# Computed mean nearest-neighbour distance and surface energy of films that contain cadmium

Let's start with the table. It holds the mean nearest-neighbour distance and surface energy of 9 films that contain cadmium, all computed with Stillinger-Weber in LAMMPS 22 Jul 2025.

| crystal | crystal structure | film | mean nearest-neighbour distance (Å) | surface energy (J/m²) |
|---|---|---|---|---|
| Zn2CdSe3(11-20) | P3m1 | 8.2 Å | 2.477 | 0.86 |
| CdS(11-20) | wurtzite | 8.3 Å | 2.526 | 0.92 |
| ZnCd3Te2Se2(010) | Cm | 11.1 Å | 2.600 | 0.66 |
| Zn2Cd2SeS3(11-20) | R3m | 10.0 Å | 2.427 | 0.95 |
| Cd2HgS3(11-20) | P3m1 | 8.3 Å | 2.528 | 0.83 |
| Cd4HgTe4Se(100) | Imm2 | 9.1 Å | 2.732 | 0.57 |
| ZnCdSe2(11-20) | R3m | 16.8 Å | 2.494 | 0.82 |
| ZnCdTeSe(11-20) | R3m | 19.7 Å | 2.546 | 0.75 |
| CdTe(110) | zinc blende | 11.7 Å | 2.817 | 0.55 |

In general, a larger mean nearest-neighbour distance comes with a lower surface energy in this table, with some exceptions. Not every pair fits. For CdS(11-20) the mean nearest-neighbour distance is 2.526 Å and for Zn2CdSe3(11-20) it is 2.477 Å, so CdS(11-20) is ahead there. Its surface energy, however, is higher: 0.92 J/m² for CdS(11-20), 0.86 J/m² for Zn2CdSe3(11-20). Averaged over the 4 crystals that contain tellurium, the surface energy is 0.63 J/m². Over the remaining crystals it is 0.88 J/m². Of all the crystals here, Zn2Cd2SeS3(11-20) has the highest surface energy, at 0.95 J/m², and CdTe(110) has the lowest, at 0.55 J/m².